## Mean nearest-neighbour distance and density of states near the Fermi level of crystals that contain sodium: calculated values

We calculated the mean nearest-neighbour distance and density of states near the Fermi level of 14 crystals that contain sodium with optB88-vdW, running SIESTA 5.4.2, and the values are set out in the table below. The mean atomic mass listed in the table followed from the formula alone, not from the calculations.

| crystal | mean nearest-neighbour distance (Å) | DOS within 0.2 eV of the Fermi level (states/eV per atom) | mean atomic mass (u) |
|---|---|---|---|
| NaBi (P4/mmm) | 3.44 | 0.41 | 115.98 |
| NaSb (P4/mmm) | 3.32 | 0.35 | 72.38 |
| Na2Li (I4/mcm) | 3.25 | 0.47 | 17.64 |
| NaIn (Fd-3m) | 3.23 | 0.26 | 68.91 |
| Na6ZnSb2 (C2/m) | 3.05 | 0.29 | 49.65 |
| NaSb (P6_3/mmc) | 3.00 | 0.73 | 72.38 |
| Na2Au (I4/mcm) | 2.99 | 0.28 | 80.98 |
| Na2Zn (I4/mcm) | 2.95 | 0.37 | 37.12 |
| Na6ZnGe2 (C2/m) | 2.85 | 0.08 | 38.73 |
| NaAlGe (P4/nmm) | 2.80 | 0.14 | 40.87 |
| NaCu2 (cubic Laves) | 2.69 | 0.27 | 50.03 |
| NaTiS2 (R-3m) | 2.58 | 0.52 | 33.74 |
| NaCoCuS2 (P3m1) | 2.41 | 0.76 | 41.92 |
| NaLaTa2O6 (Fm-3m) | 2.18 | 0.30 | 61.98 |

The highest density of states near the Fermi level in the table was that of NaCoCuS2, 0.76 states/eV per atom, and the lowest was that of Na6ZnGe2, 0.08 states/eV per atom. The values of the density of states near the Fermi level were scattered without a clear pattern when set against the mean atomic mass.